**Calculated effective hole mass and minimum direct gap of crystals of space group Pmc2_1 that contain oxygen**

This table contains 9 crystals of space group Pmc2_1 that contain oxygen. For each, the effective hole mass and minimum direct gap were calculated with PBEsol in VASP.

```
crystal	hole mass (mₑ)	minimum direct gap (eV)
MgAlNO	1.42	3.14
HfTiO4	3.70	3.07
LaNbO4	1.28	2.93
ZnGeO2	1.03	2.14
ZnCdSiO4	1.33	1.54
MgZn3O4	0.74	1.21
ZnCdGeO4	1.74	0.96
HgSiH2O4	1.43	0.82
ZnCdSnO4	2.08	0.73
```

In this set, the effective hole mass does not follow the minimum direct gap in any clear way.